Calculated with r2SCAN in VASP, the transverse speed of sound, shear modulus and effective electron mass of 19 crystals that contain magnesium are collected in the table below. The column for mean atomic mass follows from each formula and is not an output of the calculations.

<table>
<tr><th>crystal</th><th>structure</th><th>transverse speed of sound (km/s)</th><th>shear modulus (GPa)</th><th>electron mass (mₑ)</th><th>mean atomic mass (u)</th></tr>
<tr><td>MgCd2Te3</td><td>I-4m2</td><td>1.7</td><td>14.0</td><td>0.132</td><td>105.3</td></tr>
<tr><td>KMgBi</td><td>P4/nmm</td><td>1.8</td><td>14.3</td><td>0.098</td><td>90.8</td></tr>
<tr><td>Mg3CdTe4</td><td>P-43m</td><td>1.8</td><td>13.8</td><td>0.187</td><td>87.0</td></tr>
<tr><td>MgCd5SeS5</td><td>P31m</td><td>1.9</td><td>16.9</td><td>0.174</td><td>68.8</td></tr>
<tr><td>Mg4TeSe3</td><td>P-43m</td><td>2.2</td><td>16.8</td><td>0.257</td><td>57.7</td></tr>
<tr><td>Mg2TeS</td><td>Cm</td><td>2.3</td><td>16.1</td><td>0.287</td><td>52.1</td></tr>
<tr><td>MgPbP2</td><td>I-42d</td><td>2.3</td><td>25.3</td><td>0.099</td><td>73.4</td></tr>
<tr><td>Mg2SiSnAs4</td><td>I-4</td><td>2.7</td><td>28.6</td><td>0.137</td><td>61.9</td></tr>
<tr><td>MgGeAs2</td><td>I-42d</td><td>2.7</td><td>29.5</td><td>0.104</td><td>61.7</td></tr>
<tr><td>Mg3SeS2</td><td>Imm2</td><td>2.9</td><td>20.5</td><td>0.253</td><td>36.0</td></tr>
<tr><td>Mg2SiPbP4</td><td>I-4</td><td>2.9</td><td>31.0</td><td>0.359</td><td>51.0</td></tr>
<tr><td>MgGeAsP</td><td>I2_12_12_1</td><td>3.0</td><td>32.5</td><td>0.402</td><td>50.7</td></tr>
<tr><td>Mg2AlCuS4</td><td>I-42m</td><td>3.1</td><td>26.8</td><td>0.254</td><td>33.4</td></tr>
<tr><td>MgS</td><td>wurtzite</td><td>3.2</td><td>21.1</td><td>0.278</td><td>28.2</td></tr>
<tr><td>MgS</td><td>P6_3mc</td><td>3.2</td><td>21.5</td><td>0.277</td><td>28.2</td></tr>
<tr><td>MgGeN2</td><td>R3m</td><td>4.1</td><td>73.3</td><td>0.156</td><td>31.2</td></tr>
<tr><td>MgVS2</td><td>C2/m</td><td>4.1</td><td>58.4</td><td>1.043</td><td>34.8</td></tr>
<tr><td>MgAl2O4</td><td>spinel</td><td>5.5</td><td>108.8</td><td>0.392</td><td>20.3</td></tr>
<tr><td>MgO</td><td>rock salt</td><td>6.2</td><td>138.1</td><td>0.366</td><td>20.2</td></tr>
</table>

By and large, transverse speed of sound increases along with shear modulus across these crystals. One exception: MgGeAs2 has the higher shear modulus (29.5 GPa against 21.1 GPa for MgS (wurtzite)), yet its transverse speed of sound (2.7 km/s) is lower than that of MgS (wurtzite) (3.2 km/s). Mg2SiPbP4 and MgS (P6_3mc) form a further exception. Mg2SiPbP4 has the higher shear modulus (31.0 GPa against 21.5 GPa), yet its transverse speed of sound (2.9 km/s) is lower than that of MgS (P6_3mc) (3.2 km/s). The highest shear modulus in the table belongs to MgO (138.1 GPa), the lowest to Mg3CdTe4 (13.8 GPa).